This table lists 7 films that contain sulfur. For each one it gives the band gap, mean nearest-neighbour distance, electron affinity and surface energy. All values were calculated with r2SCAN in GPAW.

```
crystal       crystal structure    film  band gap (eV)  mean nearest-neighbour distance (Å)  electron affinity (eV)  surface energy (J/m²)
Rb2S(111)          antifluorite   9.0 Å            2.2                                 3.36                   0.796                  0.174
BaS(11-20)            NiAs type   4.4 Å            2.8                                 3.00                   2.071                  0.539
MgS(10-10)             wurtzite  10.5 Å            3.8                                 2.39                   2.733                  0.633
TlBS3(010)               P2_1/c  11.8 Å            2.2                                 2.16                   2.736                  0.092
AlGaS3(010)                  Cc   6.4 Å            2.6                                 2.24                   3.696                  0.502
Cd2SeS(100)              Pmn2_1   4.2 Å            2.4                                 2.49                   3.717                  0.347
Cd3Se2S(100)              I-4m2   6.5 Å            1.9                                 2.55                   4.006                  0.423
```

Put the surface energy next to the band gap. Mostly, when one goes up, so does the other. The trend isn't perfect. Compare Cd3Se2S(100) with Rb2S(111). Surface energy: 0.423 J/m² and 0.174 J/m². Band gap: 1.9 eV and 2.2 eV. So Cd3Se2S(100) has the higher surface energy, but its band gap is smaller. For the band gap, the two ends are MgS(10-10) at 3.8 eV and Cd3Se2S(100) at 1.9 eV.